This table summarises the defect formation energy and maximum shift of a host atom of 14 point defects in crystals that contain cadmium. Each value comes from a PET-OMat-S calculation run in UPET.

| crystal | crystal structure | defect | defect formation energy (eV) | max. shift of a host atom (Å) |
|---|---|---|---|---|
| Cd2GeSnO6 | R3 | Cd vacancy (site 2 of 2), cell of 39 atoms | 4.76 | 0.15 |
| CdZnS2 | P3m1 | S interstitial, cell of 33 atoms | 1.54 | 1.09 |
| ZnCd5Se6 | R3 | Se vacancy (site 1 of 4), cell of 23 atoms | 2.67 | 0.73 |
| Al8Cd2NiPt | P2/m | Al vacancy (next to 3 Cd and 1 Pt), cell of 23 atoms | 0.15 | 1.99 |
| Mg2Cd3Hg3Se8 | P222 | Hg vacancy (site 1 of 2), cell of 31 atoms | 2.29 | 0.18 |
| CdHgSeS | R3m | Cd interstitial, cell of 29 atoms | 0.91 | 3.04 |
| MgCd3HgTe5 | Imm2 | Te-on-Cd antisite (site 2 of 3), cell of 30 atoms | 1.99 | 0.32 |
| CdPt3 | Cu3Au type | Pt vacancy, cell of 31 atoms | 0.98 | 0.17 |
| Cd4SeS3 | Pmm2 | Se vacancy, cell of 31 atoms | 2.59 | 0.71 |
| Sr5CdO6 | Pmmm | Sr vacancy (site 3 of 3), cell of 23 atoms | 7.36 | 0.20 |
| Cd2AgCCl | P4mm | Cl interstitial, cell of 31 atoms | 0.63 | 0.82 |
| Cd3Se2S | I-4m2 | Cd vacancy (next to 4 Se), cell of 29 atoms | 3.36 | 0.20 |
| Zn3Cd4SeS6 | R3m | Se-on-S antisite (site 1 of 6), cell of 42 atoms | 0.18 | 0.11 |
| CdCu2SnTe4 | I-42m | Cu vacancy, cell of 31 atoms | 0.32 | 0.14 |

At 7.36 eV, the defect formation energy of the Sr vacancy in Sr5CdO6 is the highest in the set. At the other end, the Al vacancy in Al8Cd2NiPt has a defect formation energy of 0.15 eV. Within this set, knowing the defect formation energy of a crystal says little about its maximum shift of a host atom. Defect energies are given for neutral defects, with atoms exchanged with the pure elements.